## Sulfur-doped crystals: maximum gap near the Fermi level and distance to the site's neighbours from calculation

For 8 sulfur-doped crystals, the maximum gap near the Fermi level and distance to the site's neighbours were computed with PBE in GPAW 26.7.0, and the results appear in the table.

| crystal | crystal structure | defect | max. gap near the Fermi level (eV) | mean distance to neighbours (Å) |
|---|---|---|---|---|
| BAs | wurtzite | S-doped, −2% biaxial strain in the (0001) plane, cell of 36 atoms | 1.043 | 2.00 |
| Ge2PBr | – | S-doped, sheet, cell of 32 atoms | 0.929 | 2.31 |
| ScAl3N4 | Pm-3m | S-doped, cell of 32 atoms | 1.839 | 2.33 |
| Na2Ga2Se3 | C2/m | S-doped, cell of 28 atoms | 1.231 | 2.38 |
| AlP | Imm2 | S-doped, +0.8% biaxial strain in the (110) plane, cell of 32 atoms | 1.443 | 2.47 |
| InBr | Cmcm | S-doped, cell of 24 atoms | 0.745 | 2.87 |
| SrI2 | Pnma | S-doped, cell of 24 atoms | 3.322 | 3.01 |
| HfIN | – | S-doped, sheet, cell of 24 atoms | 1.175 | 3.28 |

At one end of the range was S-doped SrI2, with a maximum gap near the Fermi level of 3.322 eV. At the other was S-doped InBr, with 0.745 eV. In this table, the distance to the site's neighbours and the maximum gap near the Fermi level showed no clear relation to each other.